### Worked example: band gaps of crystals of four elements

Consider the 14 crystals of four elements in the table below, whose band gaps have been obtained from LDA calculations run in FLEUR MaX-R8.1. Before these calculations, the structures were relaxed with HSE06, a different method. Unlike the other columns, the mean atomic mass needs no calculation of this kind, since it follows from the formula. We expect the band gaps from LDA to be somewhat smaller than measured ones, as is usually the case.

```
crystal      structure  band gap (eV)  mean atomic mass (u)
LaLuGa2O6          R32            3.7                 54.93
TiZn2GeO6           R3            2.6                 34.73
Ba2TaBiO6          R-3            2.5                 76.06
HfZn2SnO6           R3            2.4                 52.40
SrSc2HfO6       P4/mmm            1.6                 45.20
SiGe2SnC4   I2_12_12_1            1.4                 42.51
BaAgSeF         P4/nmm            1.0                 85.79
ZnCdSn2O6           R3            1.0                 51.12
Al3CuP2Te2       P-4m2            0.6                 57.70
Zn2GaCuTe4       I-42m            0.5                 96.80
Al4SeCN2         I-42m            0.4                 28.37
SrCa2PN         P4/mmm            0.3                 42.55
SrCa2SbN        P4/mmm            0.2                 60.71
BaNaVF6           P312            0.0                 36.14
```

No clear connection between the mean atomic mass and the band gap can be read from these values.